## Crystals of three elements: minimum direct gap and effective electron mass

The table covers 8 crystals of three elements. Their minimum direct gap and effective electron mass were not measured but calculated, using r2SCAN as implemented in Quantum ESPRESSO. The structures used here had first been relaxed with PBEsol. Mean atomic masses were taken from the formulas, not from the calculations.

| crystal | structure | minimum direct gap (eV) | electron mass (mₑ) | mean atomic mass (u) |
|---|---|---|---|---|
| Cs3ZnCl5 | I4/mcm | 5.083 | 0.43 | 71.26 |
| LaClO | P4/nmm | 4.864 | 0.53 | 63.45 |
| Cs3CdCl5 | I4/mcm | 4.108 | 0.54 | 76.49 |
| Sr2RuH6 | Fm-3m | 2.643 | 0.71 | 31.37 |
| LiIO3 | P6_3 | 3.900 | 0.74 | 36.37 |
| LaYO3 | P3m1 | 4.954 | 0.87 | 55.16 |
| YAlO3 | R-3c | 5.839 | 1.06 | 32.78 |
| NbAlO4 | P2/c | 3.898 | 1.41 | 30.65 |

NbAlO4 came out with the largest effective electron mass (1.41 mₑ), while Cs3ZnCl5 had the smallest (0.43 mₑ). A higher mean atomic mass tended to go with a smaller effective electron mass in this table. Not every pair followed it. LaYO3 had a higher mean atomic mass than Sr2RuH6 (55.16 u against 31.37 u), but an effective electron mass of 0.87 mₑ, which was larger than the 0.71 mₑ of Sr2RuH6.